The table below lists the band gaps of 17 crystals that contain phosphorus, calculated with LDA in PySCF. Structural relaxation was done separately with r2SCAN, and the relaxed structures were used as input. The column with the mean atomic mass is derived from the formula, not from the calculated results.

| crystal | mean atomic mass (u) | band gap (eV) |
|---|---|---|
| Ag3PSe4 (Pmn2_1) | 83.8 | 0.21 |
| AlGaInP3 (P3m1) | 50.7 | 0.92 |
| Pt2Sb2PCl (P2_1) | 116.7 | 0.00 |
| ZnSnP2 (P-4m2) | 61.5 | 0.46 |
| CsSnP (P6_3mc) | 94.2 | 0.51 |
| LaP (NiAs type) | 84.9 | 0.00 |
| GaB5P6 (P31m) | 25.8 | 0.99 |
| MoP (WC type) | 63.5 | 0.00 |
| NbP (I4_1md) | 61.9 | 0.00 |
| In3AsP2 (I-4m2) | 80.2 | 0.00 |
| Al3As2P (I-4m2) | 43.6 | 1.47 |
| B6P (R-3m) | 13.7 | 2.44 |
| Ga2BP3 (Cmc2_1) | 40.5 | 1.11 |
| Mo3As2P (R32) | 78.1 | 0.00 |
| ZnSiP2 (P-4m2) | 38.9 | 0.70 |
| GaInSbP (P3m1) | 84.3 | 0.00 |
| Al5As3P2 (I-4m2) | 42.2 | 1.45 |

Averaged over the 3 crystals that contain boron, the band gap comes to 1.51 eV, while the other crystals give a mean of 0.41 eV. Where a crystal has a higher mean atomic mass than another, its band gap is in most cases smaller. Exceptions exist, such as CsSnP compared with MoP. The mean atomic mass of CsSnP (94.2 u) is higher than that of MoP (63.5 u), but its band gap (0.51 eV) is larger than 0.00 eV.

It should be kept in mind that LDA usually underestimates band gaps compared with measurement.